This table gives calculated effective electron mass, lattice parameter c and density for 8 crystals of space group I4/m. The method is PBEsol, and the program is ABINIT.

| crystal | electron mass (mₑ) | c (Å) | density (g/cm³) |
|---|---|---|---|
| Ca2TiSnO6 | 0.696 | 7.93 | 4.827 |
| Mg2HfTiO6 | 0.354 | 7.70 | 5.519 |
| Sr2ZnMoO6 | 1.689 | 8.00 | 5.878 |
| In2Te5 | 0.296 | 7.29 | 6.202 |
| Sr2NbBiO6 | 0.567 | 8.55 | 6.527 |
| Sr2ZrHfO6 | 0.670 | 8.28 | 6.637 |
| Sr2HfSnO6 | 0.384 | 8.22 | 7.086 |
| Ba2NbBiO6 | 0.560 | 8.65 | 7.187 |

In general, the density is higher where the lattice parameter c is larger, though not in every case. Compare Ca2TiSnO6 with In2Te5: a larger lattice parameter c for Ca2TiSnO6 (7.93 Å against 7.29 Å) comes with a lower density (4.827 g/cm³ against 6.202 g/cm³). Sr2NbBiO6 and Sr2HfSnO6 also break the trend. The lattice parameter c of Sr2NbBiO6 is larger (8.55 Å vs. 8.22 Å), but its density is lower (6.527 g/cm³ vs. 7.086 g/cm³). The density ranges from 4.827 g/cm³ for Ca2TiSnO6 to 7.187 g/cm³ for Ba2NbBiO6.